Density, mean nearest-neighbour distance and formation energy for a set of crystals of space group R3m

For 17 crystals of space group R3m we computed the density, mean nearest-neighbour distance and formation energy at the PBEsol level in VASP. The results are given in the following table. The mean atomic mass column is derived from the formula alone and is not part of the computed results.

```
crystal,density (g/cm³),mean nearest-neighbour distance (Å),mean atomic mass (u),formation energy (eV/atom)
Mg2ZnCd4Se7,4.95,2.57,79.7,-0.750
Co2Cu3AgSn2,9.68,2.56,81.7,0.155
Re3WTe4S4,9.04,2.49,115.1,-0.451
Mg4Zn3CdTe8,4.72,2.69,89.2,-0.587
Ge4SnTeS4,5.15,2.66,66.5,-0.246
YSc2Ga2N5,5.82,2.21,38.8,-1.213
GeSnTe2,6.47,2.95,111.6,-0.183
In7As6P,5.47,2.62,91.7,-0.190
Zn2Cd3Te5,5.80,2.71,110.6,-0.369
GaB6P7,3.33,1.98,25.1,-0.311
Si9Sn,2.90,2.37,37.1,0.066
CoAgAsCl,6.80,2.37,69.3,-0.150
GePbAs2,6.46,2.60,107.4,0.202
Zn4PbTe5,5.97,2.67,110.7,-0.315
Co2NiRu2,10.64,2.49,75.7,0.156
In2Pd3PCl,7.85,2.44,87.9,-0.457
GeSn5C2,6.60,2.41,86.3,0.515
```

On the whole, the mean nearest-neighbour distance goes up with the mean atomic mass: where the mean atomic mass is higher, the mean nearest-neighbour distance is mostly larger too. One exception is Re3WTe4S4 compared with Mg4Zn3CdTe8: Re3WTe4S4 has the higher mean atomic mass of the two (115.1 u against 89.2 u), yet its mean nearest-neighbour distance is smaller (2.49 Å against 2.69 Å). For the mean nearest-neighbour distance, the range runs from 1.98 Å for GaB6P7 up to 2.95 Å for GeSnTe2.